Listed: 20 crystals of space group P4/mmm that contain nitrogen, with their density and volume per atom from PBE calculations in the unnamed code. The mean atomic mass is not a calculated result. It follows from the formula.

```
crystal     density (g/cm³)  mean atomic mass (u)  volume per atom (Å³)
BN                     2.14                  12.4                  9.63
BSi2N                  2.78                  20.2                 12.10
AlSi2N                 2.99                  24.3                 13.48
ZrAl5N6                4.59                  25.8                  9.34
YAl2N3                 4.17                  30.8                 12.28
LiGeN                  4.14                  31.2                 12.52
Zn2SiN                 3.12                  43.2                 23.01
LiPd2N3                6.22                  43.6                 11.65
MgZr2N2                4.85                  47.0                 16.08
Zr3TiN4                6.76                  47.2                 11.59
Zn2N                   6.25                  48.3                 12.82
ZrZnN                  6.56                  56.9                 14.39
Ga4As3N                5.90                  64.7                 18.20
GaInN                  6.57                  66.2                 16.74
Y2TaN3                 5.18                  66.8                 21.41
Ta3AlN4               12.52                  78.2                 10.38
Hf3TiN4               11.72                  79.9                 11.32
GaIn3Sb2N2             5.26                  85.7                 27.05
GaIn3SbN               6.05                  91.7                 25.17
Ta5N                   9.81                 153.1                 25.91
```

Crystals with a higher density mostly have a higher mean atomic mass as well. This does not hold for Zr3TiN4 and GaIn3Sb2N2. The density of Zr3TiN4, 6.76 g/cm³, exceeds the 5.26 g/cm³ of GaIn3Sb2N2, but the mean atomic mass of Zr3TiN4 is lower: 47.2 u against 85.7 u. GaIn3Sb2N2 is less dense than Zr3TiN4 because its atoms occupy more space (27.05 Å³ against 11.59 Å³ per atom). This outweighs the higher mean atomic mass of GaIn3Sb2N2. Measured volumes are usually slightly smaller than those from PBE, so the calculated densities are slightly too low.